Table of density and mean nearest-neighbour distance for crystals that contain lanthanum

The table lists the density and mean nearest-neighbour distance of 16 crystals that contain lanthanum, calculated with PET-MAD-S 1.6 in UPET 0.3.1. The mean atomic mass column is derived from the formula, not computed.

```json
[
  {"crystal": "LaGa6 (Pm-3m)", "density (g/cm³)": 4.691, "mean atomic mass (u)": 79.6, "mean nearest-neighbour distance (Å)": 2.56},
  {"crystal": "LaAl2 (cubic Laves)", "density (g/cm³)": 4.721, "mean atomic mass (u)": 64.3, "mean nearest-neighbour distance (Å)": 3.05},
  {"crystal": "KLaTiO4 (P4/nmm)", "density (g/cm³)": 4.856, "mean atomic mass (u)": 41.4, "mean nearest-neighbour distance (Å)": 2.12},
  {"crystal": "LaBr3 (P6_3/m)", "density (g/cm³)": 4.983, "mean atomic mass (u)": 94.7, "mean nearest-neighbour distance (Å)": 3.11},
  {"crystal": "La4SeS3O4 (Cm)", "density (g/cm³)": 5.566, "mean atomic mass (u)": 66.2, "mean nearest-neighbour distance (Å)": 2.32},
  {"crystal": "La2Se3 (P-3m1)", "density (g/cm³)": 5.593, "mean atomic mass (u)": 102.9, "mean nearest-neighbour distance (Å)": 2.99},
  {"crystal": "LaScO3 (R3c)", "density (g/cm³)": 5.759, "mean atomic mass (u)": 46.4, "mean nearest-neighbour distance (Å)": 2.13},
  {"crystal": "LaNbO4 (I4_1/a)", "density (g/cm³)": 5.794, "mean atomic mass (u)": 49.3, "mean nearest-neighbour distance (Å)": 1.97},
  {"crystal": "LaOF (R-3m)", "density (g/cm³)": 6.047, "mean atomic mass (u)": 58.0, "mean nearest-neighbour distance (Å)": 2.46},
  {"crystal": "LaRhSi3 (I4mm)", "density (g/cm³)": 6.071, "mean atomic mass (u)": 65.2, "mean nearest-neighbour distance (Å)": 2.53},
  {"crystal": "La4N3F3 (P2/m)", "density (g/cm³)": 6.214, "mean atomic mass (u)": 65.5, "mean nearest-neighbour distance (Å)": 2.45},
  {"crystal": "LaAs2 (P2_1/c)", "density (g/cm³)": 6.260, "mean atomic mass (u)": 96.3, "mean nearest-neighbour distance (Å)": 2.67},
  {"crystal": "LaGa2 (I4_1/amd)", "density (g/cm³)": 6.537, "mean atomic mass (u)": 92.8, "mean nearest-neighbour distance (Å)": 2.77},
  {"crystal": "LiLaBi2O7 (I-4m2)", "density (g/cm³)": 6.785, "mean atomic mass (u)": 61.4, "mean nearest-neighbour distance (Å)": 2.12},
  {"crystal": "LaAlRu (Imma)", "density (g/cm³)": 7.302, "mean atomic mass (u)": 89.0, "mean nearest-neighbour distance (Å)": 2.71},
  {"crystal": "LaPt2 (cubic Laves)", "density (g/cm³)": 14.622, "mean atomic mass (u)": 176.4, "mean nearest-neighbour distance (Å)": 2.93}
]
```

Mean atomic mass and mean nearest-neighbour distance mostly rise together: a higher mean atomic mass usually means a larger mean nearest-neighbour distance. LaAs2 goes against this: its mean atomic mass is higher than that of LaAl2 (96.3 u against 64.3 u), yet its mean nearest-neighbour distance is smaller (2.67 Å against 3.05 Å). LaPt2 also deviates. Its mean atomic mass of 176.4 u is higher than the 94.7 u of LaBr3, but its mean nearest-neighbour distance of 2.93 Å is smaller than the 3.11 Å of LaBr3. LaBr3 tops the table in mean nearest-neighbour distance with 3.11 Å, while LaNbO4 is at the bottom with 1.97 Å.